**Computed shear modulus, density, elastic constant C13 and transverse speed of sound for crystals of three elements**

Listed below are 18 crystals of three elements with their shear modulus, density, elastic constant C13 and transverse speed of sound, all calculated with PET-OMAD-S+D3(BJ) using UPET.

| crystal | shear modulus (GPa) | density (g/cm³) | C13 (GPa) | transverse speed of sound (km/s) |
|---|---|---|---|---|
| K2BaS2 (P-3m1) | 13 | 3.08 | 25.58 | 2.06 |
| BaNa2S2 (P-3m1) | 21 | 3.25 | 28.56 | 2.55 |
| Be2SeS (I-42d) | 59 | 3.57 | 61.35 | 4.06 |
| Mg3TeSe2 (P6_3mc) | 11 | 3.63 | 34.00 | 1.78 |
| Si7SnC8 (R3m) | 152 | 3.95 | 65.00 | 6.20 |
| GaInP2 (P-4m2) | 34 | 4.64 | 61.25 | 2.72 |
| BiPS4 (I-4) | 18 | 4.69 | 34.28 | 1.95 |
| YSc6N7 (R-3m) | 167 | 4.80 | 88.20 | 5.90 |
| GaAlSb2 (I-42d) | 28 | 5.07 | 42.54 | 2.36 |
| Ga2SbAs (P-4m2) | 34 | 5.66 | 47.60 | 2.45 |
| ScGa5N6 (P3m1) | 77 | 5.69 | 104.18 | 3.68 |
| BaHfS3 (P4mm) | 48 | 5.82 | 32.92 | 2.87 |
| GaAlN2 (R-3m) | 170 | 5.96 | 107.88 | 5.34 |
| SiGe5N8 (R-3m) | 193 | 6.30 | 68.73 | 5.53 |
| BaAg2S2 (P-3m1) | 19 | 6.32 | 47.49 | 1.71 |
| NaTaO3 (P4/mbm) | 113 | 7.17 | 64.34 | 3.96 |
| HfSiC2 (P6_3mc) | 59 | 7.48 | 130.26 | 2.81 |
| GaInN2 (R-3m) | 106 | 8.19 | 103.32 | 3.59 |

Crystals with a higher elastic constant C13 tend to have a higher shear modulus. HfSiC2 has a higher elastic constant C13 than SiGe5N8, 130.26 GPa against 68.73 GPa. Its shear modulus is nevertheless lower, 59 GPa against 193 GPa. The elastic constant C13 ranges from 25.58 GPa for K2BaS2 to 130.26 GPa for HfSiC2.